### Computed change in volume per atom and density of states near the Fermi level of selected indium-doped crystals

For 12 indium-doped crystals, the table lists change in volume per atom and density of states near the Fermi level as calculated at the PBEsol level in VASP.

```
crystal   crystal structure                      defect  change in volume (%)  DOS within 0.4 eV of the Fermi level (states/eV per atom)
Al10WMo                P312  In-doped, cell of 48 atoms                   1.1                                                       0.20
Al5CuW2              P4/mmm  In-doped, cell of 32 atoms                   1.4                                                       0.17
Al5Ag                  C2/m  In-doped, cell of 36 atoms                   1.4                                                       0.36
TiAl                   Pmmm  In-doped, cell of 24 atoms                   1.6                                                       0.97
ScAuSi                P-6m2  In-doped, cell of 24 atoms                   1.6                                                       0.39
Al2Cu                  P2/m  In-doped, cell of 36 atoms                   1.6                                                       0.32
AlAg                   R-3m  In-doped, cell of 32 atoms                   1.8                                                       0.33
Zr3TiSi4                 Pm  In-doped, cell of 32 atoms                   1.9                                                       0.36
SnGeSiC                 R3m  In-doped, cell of 28 atoms                   1.9                                                       0.13
ScTe              NiAs type  In-doped, cell of 36 atoms                   2.0                                                       0.75
VSiC2                   R3m  In-doped, cell of 28 atoms                   2.6                                                       0.41
HfNbO4                P-4m2  In-doped, cell of 24 atoms                   3.7                                                       0.23
```

I find the largest value of density of states near the Fermi level for In-doped TiAl, 0.97 states/eV per atom, and the smallest for In-doped SnGeSiC, 0.13 states/eV per atom. There is no evident tendency linking change in volume per atom and density of states near the Fermi level among these entries.